### Table: volume per atom, effective hole mass, density and minimum direct gap of crystals that contain zinc

We look at 10 crystals that contain zinc. Their volume per atom, effective hole mass, density and minimum direct gap were calculated with PBE+D3(BJ). The code was CP2K.

```
crystal            volume per atom (Å³)  hole mass (mₑ)  density (g/cm³)  minimum direct gap (eV)
Zn4CdTe2S3 (R3m)                   24.2             0.2            4.979                      0.3
Zn4Te2SeS (Pm)                     24.8             0.2            5.261                      0.3
Zn5Te2Se3 (Imm2)                   25.1             0.4            5.428                      0.8
SrCa3Zn2N4 (Amm2)                  16.6             0.8            3.938                      0.8
ZnCdSeS (Pmm2)                     23.9             0.2            5.015                      0.9
InGaZnO4 (R3m)                     12.1             1.0            6.167                      1.1
Mg4ZnSe5 (I4/m)                    20.2             0.6            4.579                      1.2
ZnTe (P6_3mc)                      28.6             0.2            5.600                      1.3
MgZn2Cd2S5 (R3m)                   22.4             0.5            3.998                      1.4
Zn3SeS2 (P3m1)                     20.6             0.3            4.550                      1.5
```

Group the crystals. 5 of them contain sulfur, with a mean effective hole mass of 0.3 mₑ. The others give a mean of 0.6 mₑ. Effective hole mass and volume per atom tend to move in opposite directions. Where the effective hole mass is larger, the volume per atom is usually smaller. Zn5Te2Se3 and ZnCdSeS are one exception. The effective hole mass of Zn5Te2Se3 is larger (0.4 mₑ against 0.2 mₑ). But its volume per atom is larger (25.1 Å³ against 23.9 Å³).